# Crystals of space group P6_3mc compared by elastic constant C12, formation energy and elastic constant C13

Calculated values only: elastic constant C12, formation energy and elastic constant C13 of 16 crystals of space group P6_3mc, obtained with VASP at the PBEsol level.

```
crystal    C12 (GPa)  formation energy (eV/atom)  C13 (GPa)
CaAlBiO           40                      -1.514       25.6
CaAuAs            88                      -0.886       28.4
MgHgSe2           43                      -0.693       33.9
MoN              205                      -0.641      241.4
MgZnCdTe3         32                      -0.511       27.4
NbNiGe           137                      -0.482      122.7
TaNiGe           143                      -0.404      120.7
LiFeN            161                      -0.403       37.4
LiCSN             11                      -0.352       10.7
KSnSb             16                      -0.327       14.4
KSnBi             16                      -0.266       12.9
Ga4SbAs3          42                      -0.233       26.9
NaHgP             48                      -0.194        5.7
Hg2SeS            48                      -0.178       39.9
SiSn              39                       0.146       28.0
SiSnC2            96                       0.390       64.8
```

Between CaAlBiO (-1.514 eV/atom) and SiSnC2 (0.390 eV/atom) lies the whole spread of formation energy in this table. Plotted against each other, formation energy and elastic constant C13 show no clear pattern for these crystals. The 4 crystals that contain tin have a mean formation energy of -0.014 eV/atom. The others average -0.541 eV/atom.